The table below gives calculated values of the mean nearest-neighbour distance and band gap for 11 crystals that contain oxygen. All calculations used PBE as implemented in GPAW 26.7.0.

| crystal | mean nearest-neighbour distance (Å) | band gap (eV) |
|---|---|---|
| KAlO2 (Fd-3m) | 2.15 | 2.892 |
| BaSnO2 (P4mm) | 2.34 | 1.104 |
| ZrTi2Si3O12 (P1) | 1.70 | 4.037 |
| BaCO3 (R3m) | 1.59 | 4.448 |
| BaHf2SnO6 (Pmm2) | 2.18 | 3.214 |
| RbSrLaWO6 (F-43m) | 2.21 | 2.539 |
| SrTi2PbO6 (Fm-3m) | 2.14 | 1.919 |
| KTiTeO (Pmm2) | 2.35 | 0.000 |
| SiO2 (P3_221) | 1.64 | 5.710 |
| ZrHf3O8 (C2/c) | 2.07 | 4.406 |
| HfTi3O8 (Cmmm) | 1.98 | 1.962 |

Of all entries, KTiTeO has the largest mean nearest-neighbour distance (2.35 Å) and BaCO3 the smallest (1.59 Å). Across the table, mean nearest-neighbour distance and band gap broadly move in opposite directions. Exceptions do occur. BaHf2SnO6 has a larger mean nearest-neighbour distance than HfTi3O8 (2.18 Å against 1.98 Å), yet its band gap is larger (3.214 eV against 1.962 eV).

Calculations of this kind do not show whether all of these crystals can be made, and some of them exist only on paper.